Calculated mean nearest-neighbour distance, effective hole mass and effective electron mass, sheets that contain antimony

Here we collect mean nearest-neighbour distance, effective hole mass and effective electron mass of 8 sheets that contain antimony, each value calculated with PBE+D3(BJ) using VASP.

```
crystal               form  mean nearest-neighbour distance (Å)  hole mass (mₑ)  electron mass (mₑ)
Sb2Te2Se          2 layers                                2.951             0.2                0.10
Bi3SbTe5Se        2 layers                                3.009             0.3                0.10
Bi2Sb4Te9         2 layers                                3.034             0.3                0.09
BiSbTeSe2         2 layers                                2.903             0.3                0.10
BiSb3Te3Se3       2 layers                                2.880             0.3                0.12
Bi2Sb4Te3Se6      2 layers                                2.874             0.3                0.10
Cd2SbPS6          2 layers                                2.301             0.6                0.21
BiSbSe3       single layer                                2.860             0.7                0.17
```

Among these crystals, Bi2Sb4Te9 shows the largest mean nearest-neighbour distance (3.034 Å), while Cd2SbPS6 shows the smallest (2.301 Å). The table shows the mean nearest-neighbour distance mostly running against the effective electron mass: larger effective electron mass, smaller mean nearest-neighbour distance. Not every pair follows the pattern. For BiSb3Te3Se3 and Bi2Sb4Te3Se6, the effective electron masses are 0.12 mₑ and 0.10 mₑ, so BiSb3Te3Se3 has the larger effective electron mass, yet the mean nearest-neighbour distances are 2.880 Å and 2.874 Å, and the mean nearest-neighbour distance of BiSb3Te3Se3 is the larger one.